Mean nearest-neighbour distance, formation energy and maximum zone-centre phonon frequency without LO shift of crystals that contain tellurium

We calculated the mean nearest-neighbour distance, formation energy and maximum zone-centre phonon frequency without LO shift of 11 crystals that contain tellurium with PET-OMat-S, using UPET. The results are given in the table.

| crystal | mean nearest-neighbour distance (Å) | formation energy (eV/atom) | max. phonon at Γ, no LO shift (cm⁻¹) |
|---|---|---|---|
| ZnCd3Te4 (P-43m) | 2.763 | -0.460 | 152.61 |
| HgCdTe2 (P3m1) | 2.876 | -0.306 | 130.36 |
| Cd4TeSe2S (P3m1) | 2.669 | -0.567 | 257.00 |
| Ga2GeTe2Se2 (I-4m2) | 2.681 | -0.153 | 182.85 |
| SmTe (NiAs type) | 3.167 | -1.393 | 140.34 |
| Sn2Pb3Te3Se2 (Imm2) | 3.111 | -0.415 | 132.38 |
| InGeSnSb3Te8 (Pm) | 2.970 | -0.062 | 149.75 |
| Pb2TeS (P4/mmm) | 3.156 | -0.406 | 81.49 |
| Zn2CdHgTe4 (I-4) | 2.731 | -0.388 | 166.88 |
| CuSbTe2 (P3m1) | 2.694 | 0.076 | 179.14 |
| Y2Pt2SiTe (R3m) | 2.720 | -1.070 | 249.24 |

Across the table, the mean nearest-neighbour distance does not predict the formation energy in any clear way. Zn2CdHgTe4 and Y2Pt2SiTe are close in mean nearest-neighbour distance (2.731 Å, 2.720 Å) but not in formation energy (-0.388 eV/atom, -1.070 eV/atom). The highest formation energy in the table is that of CuSbTe2, 0.076 eV/atom. The lowest is that of SmTe, -1.393 eV/atom. Whether every crystal here can be made is not shown by calculations of this kind. Some of them exist only on paper.